**Calculated density, minimum optical phonon frequency and volume per atom of crystals of space group P-1**

This table gives calculated density, minimum optical phonon frequency and volume per atom for 13 crystals of space group P-1. The method is PET-OMAD-S, and the program is UPET 0.3.1.

| crystal | density (g/cm³) | min. optical phonon at Γ (cm⁻¹) | volume per atom (Å³) |
|---|---|---|---|
| CaC2 | 2.291 | 232 | 15.49 |
| SrC2 | 3.277 | 210 | 18.85 |
| V2AlGaO8 | 4.761 | 122 | 9.49 |
| ScV2GaO8 | 4.708 | 93 | 10.13 |
| TaVS5 | 5.057 | 65 | 18.40 |
| TaVSe5 | 7.147 | 61 | 20.80 |
| V2GaBiO8 | 6.173 | 58 | 11.40 |
| ReSb4 | 8.602 | 48 | 25.99 |
| Sb4Te3Se3 | 6.362 | 38 | 28.89 |
| In2AuSb2 | 9.043 | 32 | 24.61 |
| CuIr | 15.706 | 31 | 13.52 |
| La3GeI5 | 5.342 | 17 | 38.82 |
| La3SiI5 | 5.096 | 15 | 39.08 |

Of all entries, CuIr shows the highest density and CaC2 the lowest density. There is a tendency for the minimum optical phonon frequency to be lower in crystals whose density is higher. Compare ReSb4 with La3SiI5: a higher density for ReSb4 (8.602 g/cm³ against 5.096 g/cm³) comes with a higher minimum optical phonon frequency (48 cm⁻¹ against 15 cm⁻¹).